## Data on mean nearest-neighbour distance and surface energy for films that contain thallium

For each of 10 films that contain thallium, the table gives mean nearest-neighbour distance and surface energy. The values come from calculations with PET-MAD-S 1.6, carried out in UPET.

| crystal | crystal structure | film | mean nearest-neighbour distance (Å) | surface energy (J/m²) |
|---|---|---|---|---|
| VTlO3(010) | Pbcm | 11.0 Å | 1.883 | 0.265 |
| NaTlGeF6(110) | F-43m | 8.8 Å | 1.946 | 0.297 |
| TiTl2F6(11-20) | P-3m1 | 8.8 Å | 2.058 | 0.256 |
| TlAuP2(11-20) | R3m | 4.0 Å | 2.383 | 0.387 |
| TlAuSe2(100) | I-4m2 | 5.5 Å | 2.611 | 0.144 |
| InTlS2(11-20) | R-3m | 7.7 Å | 2.650 | 0.314 |
| ScTlSe2(11-20) | R-3m | 5.9 Å | 2.760 | 0.666 |
| YTlBr4(010) | Cmmm | 5.2 Å | 2.881 | 0.047 |
| Li2MgTl(110) | Heusler | 9.4 Å | 2.935 | 0.641 |
| TlI(110) | CsCl type | 5.9 Å | 3.446 | 0.124 |

A relation between mean nearest-neighbour distance and surface energy cannot be made out from these values. Across the table, the surface energy ranges from 0.047 J/m² for YTlBr4(010) to 0.666 J/m² for ScTlSe2(11-20). For YTlBr4(010) and Li2MgTl(110), the mean nearest-neighbour distance is 2.881 Å and 2.935 Å respectively, nearly the same, whereas the surface energy is 0.047 J/m² and 0.641 J/m².